### Computed band gap and maximum atomic spin moment for crystals of space group R3 that contain chlorine

For 6 crystals of space group R3 that contain chlorine we calculated the band gap and maximum atomic spin moment with LDA, using GPAW 26.7.0. The results are collected in the table below. All calculations were carried out on structures relaxed beforehand with rev-vdW-DF2. It is well established that LDA tends to underestimate band gaps relative to measurement. These calculations cannot establish whether every crystal considered here can actually be synthesised. Some are known only as hypothetical structures.

```
crystal     band gap (eV)  max. spin moment of an atom (μB)
CrFeBr3Cl3            0.3                              3.61
TiCrCl6               0.0                              2.86
MnPbCl6               1.1                              2.72
CrCoCl6               0.8                              2.61
LiAuReCl6             0.3                              1.95
LiAuMoCl6             0.0                              1.51
```

For the crystals in the table, the maximum atomic spin moment and the band gap appear to be unrelated. The mean maximum atomic spin moment is 3.03 μB for the 3 crystals that contain chromium and 2.06 μB for those that do not.